Results for films with (001) faces: electron affinity, band gap and ionisation energy

With LDA in VASP, the electron affinity, band gap and ionisation energy were calculated for 14 films with (001) faces, and the table collects the results. All structures used here had previously been relaxed with PBEsol.

| crystal | crystal structure | film | electron affinity (eV) | band gap (eV) | ionisation energy (eV) |
|---|---|---|---|---|---|
| NaAsF6(001) | Fm-3m | 12.1 Å | 5.07 | 4.92 | 10.0 |
| CaF2(001) | Pnma | 7.0 Å | 1.61 | 6.82 | 8.4 |
| SiO2(001) | P4_12_12 | 7.0 Å | 4.86 | 3.48 | 8.3 |
| ZrO2(001) | P2_1/c | 7.8 Å | 3.69 | 3.78 | 7.5 |
| Al2O3(001) | C2/m | 10.9 Å | 4.18 | 2.74 | 6.9 |
| Hf2SeO3(001) | – | 10 Å, Se at the surface | 4.64 | 2.14 | 6.8 |
| HfO2(001) | rutile | 6.4 Å | 2.66 | 4.12 | 6.8 |
| Na3AsS4(001) | I-43m | 17.5 Å | 4.61 | 1.49 | 6.1 |
| PbI2(001) | rutile | 11.8 Å | 4.26 | 1.78 | 6.0 |
| Na4SnS4(001) | P-42_1c | 3.5 Å | 3.71 | 2.12 | 5.8 |
| Si(001) | C2/m | 4.7 Å, H-capped | 3.64 | 1.72 | 5.4 |
| SiGe(001) | Pmma | 5.5 Å, H-capped | 3.56 | 1.75 | 5.3 |
| Ir2SbAsS2(001) | P2_1 | 11.8 Å | 4.83 | 0.35 | 5.2 |
| ZrSeO(001) | P2_13 | 11.6 Å | 3.37 | 1.37 | 4.7 |

No clear relation between ionisation energy and electron affinity emerges from the table.